For 6 crystals of the CdI2 type we calculated the volume per atom, density and band gap with optPBE-vdW, using VASP 6.6.1, and the results are collected in the following table. We list the mean atomic mass for reference. It is worked out from the formula, not from the calculations.

| crystal | mean atomic mass (u) | volume per atom (Å³) | density (g/cm³) | band gap (eV) |
|---|---|---|---|---|
| NbS2 | 52.34 | 20.16 | 4.31 | 0.00 |
| TiSe2 | 68.60 | 22.90 | 4.97 | 0.00 |
| SnTe2 | 124.64 | 32.60 | 6.35 | 0.00 |
| SnSe2 | 92.22 | 27.82 | 5.50 | 0.50 |
| HfSe2 | 112.14 | 26.29 | 7.08 | 0.55 |
| SnS2 | 60.94 | 24.23 | 4.18 | 1.30 |

Crystals with a higher mean atomic mass mostly have a larger volume per atom as well. Not every pair fits. TiSe2 has a mean atomic mass of 68.60 u and SnS2 one of 60.94 u, so the mean atomic mass of TiSe2 is higher, but the volume per atom of TiSe2 is smaller: 22.90 Å³, compared with 24.23 Å³ for SnS2. Taking only the 3 crystals that contain tin, we get a mean volume per atom of 28.22 Å³. The other crystals give 23.12 Å³.